Results for crystals of three elements: net spin moments per atom

We calculated net spin moments per atom for 11 crystals of three elements. The method was r2SCAN and the program was VASP. The results are collected in the table below. These results rest on structures relaxed with PBE+U, which is another method than the one used here. The mean atomic mass follows from the formula alone. No calculation of the crystal is needed for it.

```
crystal    structure  mean atomic mass (u)  net moment per atom (μB)
Co2Re2O7        R-3m                    55                     0.091
NiSb2O4     P4_2/mbc                    52                     0.000
Sr3Fe2O5        Immm                    45                     0.000
ZrFe2O5         Cmcm                    35                     0.000
Fe2Se3O9      P6_3/m                    35                     0.000
MnCuF4          Cmmm                    32                     0.667
Ca3Ni2O5          Cm                    32                     0.285
V2Mn3O8         Cmce                    30                     0.384
Na2Mn5O10        P-1                    28                     1.000
Na2V4O9         C2/m                    26                     0.267
Na2NiF4         Pbam                    26                     0.286
```

The net spin moment per atom and the mean atomic mass tend to move in opposite directions. A crystal with a larger net spin moment per atom usually has a lower mean atomic mass. Not every pair fits. Compare MnCuF4 (net spin moment per atom 0.667 μB, mean atomic mass 32 u) with Na2V4O9 (net spin moment per atom 0.267 μB, mean atomic mass 26 u). The net spin moment per atom is larger for MnCuF4, and yet the mean atomic mass is higher.

Another exception is Co2Re2O7 compared with ZrFe2O5. Co2Re2O7 has the larger net spin moment per atom, 0.091 μB against 0.000 μB. Yet its mean atomic mass is higher, 55 u compared with 35 u. Averaged over the 3 crystals that contain manganese, the net spin moment per atom is 0.684 μB. Averaged over all other crystals, it is 0.116 μB.